# Computed effective hole mass and band gap of crystals that contain tin

For 9 crystals that contain tin, the effective hole mass and band gap given here were computed with r2SCAN, using VASP 6.6.1. All structures were first relaxed with PBE, and the properties were then calculated on those geometries.

```
crystal           hole mass (mₑ)  band gap (eV)
Si4GeSn (Imm2)               0.2           0.51
Si14GeSn (Amm2)              0.2           0.62
Si3Sn2C5 (P3m1)              0.5           1.04
Zn4SnS5 (R3m)                0.9           1.75
BaTi2SnO6 (Pmm2)             1.4           2.03
SnSiO4 (P-3m1)               2.4           2.22
TiSi2SnO8 (Pmmn)             1.6           2.24
HfSiSn2O8 (Immm)             1.7           2.50
ScNbSn2O6 (Amm2)             0.6           2.71
```

Sorting the table by effective hole mass shows the band gap changing in the same direction in most cases, if not in all. Compare SnSiO4 with ScNbSn2O6. The former has the larger effective hole mass, 2.4 mₑ against 0.6 mₑ, but its band gap is smaller, 2.22 eV against 2.71 eV. The 5 crystals that contain oxygen have a mean effective hole mass of 1.5 mₑ, while the remaining ones average 0.5 mₑ.

These results say nothing about whether each crystal can be made, and some of the structures exist only on paper.